## Summary of band gaps for crystals that contain caesium

The following table gives band gaps for 9 crystals that contain caesium. These are calculated values, obtained with the unnamed code at the r2SCAN level. Before these calculations, all structures had been relaxed using PBE. Mean atomic masses are taken from the formulae rather than from the calculations.

```
crystal,structure,mean atomic mass (u),band gap (eV)
CsAlBrF2,Imm2,55.56,3.157
Cs2SnCl6,Fm-3m,66.36,3.120
Cs4TaBiCl12,R-3m,74.83,1.321
Cs3La3Si2I4,Cc,114.94,0.771
Cs4PtRhF12,P-3m1,58.76,0.554
CsNiAs2Te7,C2,112.24,0.000
CsLiCuF4,P4/mmm,39.91,0.000
Cs2HgMoF6,Fm-3m,67.63,0.000
Cs2MoCl6,Fm-3m,63.83,0.000
```

Comparing mean atomic mass with band gap across the table shows no obvious pattern. A similar mean atomic mass does not guarantee a similar band gap. Cs2SnCl6 (66.36 u) and Cs2HgMoF6 (67.63 u) have band gaps of 3.120 eV and 0.000 eV respectively.